Films that contain yttrium: density of states near the Fermi level and work function

The table lists the density of states near the Fermi level and work function of 7 films that contain yttrium, which we calculate with PBEsol in SIESTA. The calculations start from structures relaxed with r2SCAN.

| crystal | crystal structure | film | DOS within 0.2 eV of the Fermi level (states/eV per atom) | work function (eV) |
|---|---|---|---|---|
| YScSb(100) | P4/nmm | 10.7 Å | 1.173 | 2.907 |
| YAg(110) | CsCl type | 7.6 Å | 0.938 | 2.812 |
| YGaPt(10-10) | P-62m | 12.6 Å | 0.687 | 2.974 |
| YC2(001) | I4/mmm | 15.4 Å | 0.309 | 4.301 |
| YSc5N6(010) | Cmmm | 20.4 Å | 0.021 | 3.645 |
| YNiC2(010) | Amm2 | 4.5 Å | 0.733 | 3.734 |
| YGe3(001) | Cmcm | 5.8 Å | 0.583 | 3.901 |

The work function and the density of states near the Fermi level run in opposite directions, with a larger work function generally going with a lower density of states near the Fermi level. YGe3(001) departs from this trend: its work function is larger than that of YSc5N6(010) (3.901 eV against 3.645 eV), yet its density of states near the Fermi level is higher (0.583 states/eV per atom against 0.021 states/eV per atom). The highest density of states near the Fermi level belongs to YScSb(100), with 1.173 states/eV per atom. At the other end, the density of states near the Fermi level of YSc5N6(010) is lowest, with 0.021 states/eV per atom.